Calculated band gap, lattice parameter a and density of crystals of space group P-4m2 that contain selenium

This table gives calculated band gap, lattice parameter a and density for 6 crystals of space group P-4m2 that contain selenium. The method is AM05, and the program is VASP 6.6.1. Unlike the other columns, the mean atomic mass comes from the chemical formula, not from the calculations.

| crystal | mean atomic mass (u) | band gap (eV) | a (Å) | density (g/cm³) |
|---|---|---|---|---|
| Hg2TeSe | 151.9 | 0.000 | 4.50 | 7.853 |
| Hg2SeS | 128.1 | 0.000 | 4.27 | 7.730 |
| Ga3CuP2Se2 | 61.6 | 0.491 | 3.88 | 4.896 |
| Cd2SeS | 84.0 | 0.778 | 4.23 | 5.214 |
| Zn2SeS | 60.4 | 1.629 | 3.90 | 4.794 |
| Mg2SeS | 39.9 | 2.814 | 4.11 | 2.704 |

Crystals with a higher mean atomic mass mostly have a larger lattice parameter a as well. Ga3CuP2Se2 and Mg2SeS go against the tendency. With 61.6 u against 39.9 u, the mean atomic mass of Ga3CuP2Se2 is higher, while its lattice parameter a, 3.88 Å, is smaller than that of Mg2SeS, 4.11 Å. The lattice parameter a ranges from 3.88 Å for Ga3CuP2Se2 to 4.50 Å for Hg2TeSe. In the series Zn2SeS 3.90 Å, Cd2SeS 4.23 Å, Hg2SeS 4.27 Å, only one element changes, moving down its group, and each step raises the lattice parameter a.